Calculated values of transverse speed of sound and lattice parameter b are tabulated for 8 crystals of space group Pm. The method is LDA and the program CP2K.

```
crystal     transverse speed of sound (km/s)  b (Å)
SbP3                                    2.61   3.68
CdCoSb2S2                               2.32   3.73
Ga4TeSeS2                               1.51   3.79
SbAs3                                   2.25   3.90
ZnCd3Se4                                1.80   4.17
Cd4TeSeS2                               1.76   4.26
Al3GaSb4                                2.62   4.30
Al2GaInSb4                              2.40   4.38
```

Across this table, the transverse speed of sound gives no clear guide to the lattice parameter b. Of all the entries, Al3GaSb4 has the highest transverse speed of sound, at 2.62 km/s. The lowest is that of Ga4TeSeS2, at 1.51 km/s. The mean transverse speed of sound is 1.69 km/s over the 3 crystals that contain selenium and 2.44 km/s over the remainder.